Using VASP, I obtained the change in volume per atom and distance to the site's neighbours of 12 indium-doped crystals at the r2SCAN level. These calculated values are listed in the table.

```
crystal    crystal structure                      defect  change in volume (%)  mean distance to neighbours (Å)
CaHg               CsCl type  In-doped, cell of 32 atoms                   0.5                             3.30
Zr3Au                  Pm-3n  In-doped, cell of 32 atoms                   0.8                             3.13
GeSb2Te4                R-3m  In-doped, cell of 28 atoms                   1.0                             3.02
ZrAl3                 I4/mmm  In-doped, cell of 32 atoms                   1.2                             2.98
HgPd                  P4/mmm  In-doped, cell of 32 atoms                   0.0                             2.91
Cd5Te3Se2                R3m  In-doped, cell of 30 atoms                   1.1                             2.88
Pd                       fcc  In-doped, cell of 27 atoms                   1.0                             2.78
Mg2Si           antifluorite  In-doped, cell of 24 atoms                   0.6                             2.77
BP               zinc blende  In-doped, cell of 54 atoms                   3.8                             2.31
SiGe2C3                   Cm  In-doped, cell of 36 atoms                   1.6                             2.21
SiC                 wurtzite  In-doped, cell of 36 atoms                   2.8                             2.14
MgGa2SiN4              I-42m  In-doped, cell of 40 atoms                   1.7                             2.12
```

At 3.8 %, the change in volume per atom of In-doped BP is the largest in the table. The smallest change in volume per atom, 0.0 %, belongs to In-doped HgPd. As a rule, though not without exception, a crystal with a larger change in volume per atom has a smaller distance to the site's neighbours here. This does not hold for In-doped ZrAl3 and In-doped Mg2Si. Although In-doped ZrAl3 has the larger change in volume per atom (1.2 % against 0.6 %), its distance to the site's neighbours (2.98 Å) is larger than that of In-doped Mg2Si (2.77 Å).